For 15 crystals of space group Pmma that contain nitrogen, the density, band gap and volume per atom were calculated with PBEsol, using VASP, and the results are collected in the following table. The column of mean atomic masses was derived from the formulas, not from the calculations.

```
crystal,mean atomic mass (u),density (g/cm³),band gap (eV),volume per atom (Å³)
Sc2AlInN4,36,5.4,1.294,11.001
AlMoN2,38,6.7,0.000,9.323
TiMoN2,43,7.4,0.000,9.631
NbVN2,43,7.5,0.000,9.475
VMoN2,44,7.9,0.000,9.143
YZrNO2,45,5.5,0.873,13.729
LaTiNO2,47,6.4,0.725,12.067
LaGeNO2,52,7.5,0.000,11.366
NbMoN2,54,8.8,0.000,10.187
LaZrNO2,55,6.5,1.310,14.174
YHfNO2,63,7.8,0.862,13.339
AlHgNO,64,6.7,1.933,15.848
LaHfNO2,73,8.7,1.272,13.808
ZrHfN2,74,10.7,0.000,11.567
NbWCN,76,12.2,0.000,10.328
```

The largest volume per atom in the table is found for AlHgNO, at 15.848 Å³, and the smallest volume per atom for VMoN2, at 9.143 Å³. A tendency can be seen in the table: where the band gap is larger, the volume per atom is usually larger too. If Sc2AlInN4 is compared with LaTiNO2, the tendency is seen to be reversed. The band gap of Sc2AlInN4 (1.294 eV) is larger than that of LaTiNO2 (0.725 eV), whereas its volume per atom (11.001 Å³) is smaller than that of LaTiNO2 (12.067 Å³). A mean volume per atom of 13.476 Å³ is obtained for the 7 crystals that contain oxygen, and one of 10.082 Å³ for the rest.

The band gaps from PBEsol are, as a rule, smaller than measured band gaps.